Calculated values of maximum zone-centre phonon frequency without LO shift, band gap and volume per atom across crystals that contain sulfur

For 8 crystals that contain sulfur, we report the maximum zone-centre phonon frequency without LO shift, band gap and volume per atom as obtained from calculations with rev-vdW-DF2, run in VASP.

| crystal | structure | max. phonon at Γ, no LO shift (cm⁻¹) | band gap (eV) | volume per atom (Å³) |
|---|---|---|---|---|
| Ga2TeS | R3m | 294.8 | 0.5 | 26.24 |
| AlS | R-3m | 489.9 | 1.3 | 21.86 |
| MoSnSe2S2 | P-6m2 | 354.4 | 0.0 | 21.35 |
| Ge2SeS | P4/mmm | 124.2 | 0.0 | 21.20 |
| MoSnS4 | P-3m1 | 374.9 | 0.0 | 20.15 |
| WMoTeS3 | Pm | 418.7 | 0.9 | 19.99 |
| WMoS4 | P-6m2 | 459.7 | 0.9 | 17.91 |
| Li2S | antifluorite | 382.3 | 3.4 | 15.39 |

The maximum zone-centre phonon frequencies without LO shift and band gaps in the table broadly rise together, so that a crystal with a higher maximum zone-centre phonon frequency without LO shift usually also has a larger band gap. One departure from this trend is MoSnS4: its maximum zone-centre phonon frequency without LO shift of 374.9 cm⁻¹ is higher than that of Ga2TeS (294.8 cm⁻¹), yet its band gap, 0.0 eV, is smaller than the 0.5 eV of Ga2TeS. The maximum zone-centre phonon frequency without LO shift is highest for AlS, with 489.9 cm⁻¹, and lowest for Ge2SeS, with 124.2 cm⁻¹.